**Data for point defects in crystals that contain zirconium: calculated distance to the site's neighbours, density of states near the Fermi level and change in volume per atom**

This table collects calculated distance to the site's neighbours, density of states near the Fermi level and change in volume per atom for 7 point defects in crystals that contain zirconium. The method throughout is HISS, and the program is the unnamed code.

```
crystal   crystal structure                      defect  mean distance to neighbours (Å)  DOS within 0.4 eV of the Fermi level (states/eV per atom)  change in volume (%)
YZrN2                  R-3m  Hf-doped, cell of 28 atoms                             2.26                                                       0.17                −0.210
ZrHf2C2                R-3m  Nb-doped, cell of 35 atoms                             2.32                                                       0.38                −1.110
Zr3InN2            P6_3/mmc   S-doped, cell of 36 atoms                             2.47                                                       0.32                 2.191
Zr5Te4                 I4/m  Cl-doped, cell of 27 atoms                             2.80                                                       0.48                −1.467
Zr5Si3             P6_3/mcm  As-doped, cell of 32 atoms                             2.94                                                       0.37                −0.008
Zr5Ge3             P6_3/mcm  Ta-doped, cell of 32 atoms                             3.21                                                       0.40                −0.917
Sc9ZrIn2             P4/mmm   Y-doped, cell of 24 atoms                             3.29                                                       0.94                 1.253
```

Broadly, the density of states near the Fermi level follows the distance to the site's neighbours: a larger distance to the site's neighbours mostly goes with a higher density of states near the Fermi level. S-doped Zr3InN2 and Nb-doped ZrHf2C2 show an exception. The distance to the site's neighbours is larger for S-doped Zr3InN2 (2.47 Å, against 2.32 Å for Nb-doped ZrHf2C2), yet the density of states near the Fermi level of S-doped Zr3InN2 is lower: 0.32 states/eV per atom against 0.38 states/eV per atom. The highest density of states near the Fermi level in the table belongs to Y-doped Sc9ZrIn2 (0.94 states/eV per atom). The lowest density of states near the Fermi level belongs to Hf-doped YZrN2 (0.17 states/eV per atom).